Calculated density of states near the Fermi level and maximum atomic spin moment of crystals of space group Fm-3m

Listed below are the density of states near the Fermi level and maximum atomic spin moment of 12 crystals of space group Fm-3m, as calculated using LDA and the SIESTA 5.4.2 code. Structural relaxation had been carried out beforehand using r2SCAN.

```
crystal    DOS within 0.2 eV of the Fermi level (states/eV per atom)  max. spin moment of an atom (μB)
Sr2CrMoO6                                                        0.2                               2.2
Sr2MnMoO6                                                        0.3                               3.3
Sr2TiCrO6                                                        0.4                               1.8
Sr2CrGeO6                                                        0.4                               1.9
Sr2WMoO6                                                         0.4                               0.4
Sr2HfCrO6                                                        0.4                               1.8
Sr2CrSnO6                                                        0.4                               1.9
Sr2CrPbO6                                                        0.5                               1.8
KBaTi2O6                                                         0.5                               0.0
Mg2FeBr6                                                         0.8                               3.2
ZrCoF6                                                           0.9                               2.7
Ni7Sb                                                            1.4                               0.5
```

Among the crystals considered, Sr2MnMoO6 has the largest maximum atomic spin moment (3.3 μB) and KBaTi2O6 the smallest (0.0 μB). We find no systematic dependence of the maximum atomic spin moment on the density of states near the Fermi level among these crystals.